**Table of mean nearest-neighbour distance, band gap and electron affinity for films with (100) faces**

The mean nearest-neighbour distance, band gap and electron affinity of 7 films with (100) faces were calculated with PBE in Quantum ESPRESSO and are tabulated below.

| crystal | crystal structure | film | mean nearest-neighbour distance (Å) | band gap (eV) | electron affinity (eV) |
|---|---|---|---|---|---|
| TiO2(100) | rutile | 7.0 Å | 1.8814 | 2.07 | 5.7 |
| Mg2Zn2ClF7(100) | – | 13 Å, Cl at the surface | 2.0591 | 1.47 | 5.4 |
| NbAlO4(100) | C2/m | 17.5 Å | 1.8733 | 3.21 | 4.4 |
| In3SbP2(100) | I-4m2 | 8.8 Å | 2.6127 | 0.62 | 4.1 |
| ZrTiO4(100) | C2/m | 10.3 Å | 1.9788 | 1.98 | 4.0 |
| Rb2S3(100) | Cmc2_1 | 7.6 Å | 2.5661 | 1.64 | 2.7 |
| MgO(100) | P4_2/mnm | 5.6 Å | 1.8802 | 3.83 | 1.9 |

Crystals with a larger mean nearest-neighbour distance generally have a smaller band gap. Rb2S3(100) departs from this: its mean nearest-neighbour distance is larger than that of Mg2Zn2ClF7(100) (2.5661 Å against 2.0591 Å), yet its band gap is larger (1.64 eV against 1.47 eV). The 4 crystals that contain oxygen have a mean band gap of 2.77 eV, the others one of 1.24 eV.